Calculated density of states near the Fermi level and surface energy of films with (010) faces that contain silicon

This table gathers calculated values of the density of states near the Fermi level and surface energy for 16 films with (010) faces that contain silicon. All of them come from PBE calculations run in FLEUR.

| crystal | crystal structure | film | DOS within 0.2 eV of the Fermi level (states/eV per atom) | surface energy (J/m²) |
|---|---|---|---|---|
| HfSi(010) | NiAs type | 9.7 Å | 0.317 | 1.35 |
| PdPtSi2(010) | P2_1/m | 7.1 Å | 0.366 | 1.37 |
| Sc2Pt3Si2(010) | Pbam | 13.1 Å | 0.397 | 1.78 |
| Pt2SiGe(010) | P2_1/m | 7.3 Å | 0.399 | 1.21 |
| TiSiGe(010) | Imm2 | 8.7 Å | 0.444 | 1.49 |
| W3MoSi8(010) | Immm | 11.8 Å | 0.447 | 2.45 |
| Ni2SiGe(010) | P2_1/m | 6.8 Å | 0.448 | 1.57 |
| ZrHfSi2(010) | P2_1/m | 7.6 Å | 0.474 | 1.82 |
| WSiGe(010) | Cmcm | 16.1 Å | 0.475 | 1.82 |
| ZrSi(010) | Pnma | 7.6 Å | 0.476 | 1.80 |
| W2MoSi6(010) | Immm | 7.9 Å | 0.536 | 2.38 |
| HfTiSi2(010) | P2_1/m | 7.4 Å | 0.591 | 1.85 |
| TiVSi4(010) | P2/c | 16.9 Å | 0.641 | 1.89 |
| TaIrSi(010) | Pnma | 7.6 Å | 0.678 | 2.83 |
| TiSi(010) | Pnma | 3.6 Å | 0.845 | 1.94 |
| WMo3Si8(010) | Immm | 3.9 Å | 1.151 | 2.31 |

As a broad tendency, the crystals with a higher surface energy are also the ones with a higher density of states near the Fermi level, though not in every case. Not every pair fits the tendency. The surface energy of W3MoSi8(010) (2.45 J/m²) is higher than that of HfTiSi2(010) (1.85 J/m²), but the density of states near the Fermi level of W3MoSi8(010), 0.447 states/eV per atom, is lower than the 0.591 states/eV per atom found for HfTiSi2(010). Looking at the surface energy column, TaIrSi(010) stands at the top with 2.83 J/m², whereas Pt2SiGe(010), at 1.21 J/m², has the lowest surface energy of the table.